### Values of band gap, minimum optical phonon frequency, bulk modulus and mean nearest-neighbour distance calculated for crystals that contain zinc

The 10 crystals that contain zinc in the table were treated with PBEsol in the unnamed code, and their band gap, minimum optical phonon frequency, bulk modulus and mean nearest-neighbour distance are given as calculated.

| crystal | band gap (eV) | min. optical phonon at Γ (cm⁻¹) | bulk modulus (GPa) | mean nearest-neighbour distance (Å) |
|---|---|---|---|---|
| MgZn4O5 (C2/m) | 1.372 | 122.2 | 180 | 2.116 |
| ZnCdO2 (P4/mmm) | 0.000 | −97.0 | 161 | 2.253 |
| ZnO (P4_2/mnm) | 0.703 | 48.1 | 134 | 1.937 |
| Zn2Al7 (P-31m) | 0.000 | 94.4 | 84 | 2.803 |
| MgZn5Se2S4 (P3m1) | 1.599 | 31.3 | 69 | 2.344 |
| ZnTe2O5 (Pbcn) | 2.301 | 34.4 | 68 | 1.923 |
| SrZnGaPt (R3m) | 0.000 | 76.3 | 67 | 2.691 |
| Zn2TeSe (P2) | 0.431 | 43.7 | 62 | 2.519 |
| Zn4TeSe3 (P3m1) | 0.481 | 36.4 | 60 | 2.461 |
| Zn2HgTe3 (P6_3mc) | 0.261 | 17.4 | 46 | 2.661 |

Ordered by band gap, the crystals fall roughly into the reverse order of mean nearest-neighbour distance. Zn2TeSe is an exception: its band gap is larger than that of ZnCdO2 (0.431 eV against 0.000 eV), yet its mean nearest-neighbour distance is larger (2.519 Å against 2.253 Å). Among these crystals, the mean nearest-neighbour distance is largest for Zn2Al7 (2.803 Å) and smallest for ZnTe2O5 (1.923 Å). Negative entries in the phonon table denote imaginary frequencies. Any such entry indicates that the structure is unstable in the given form.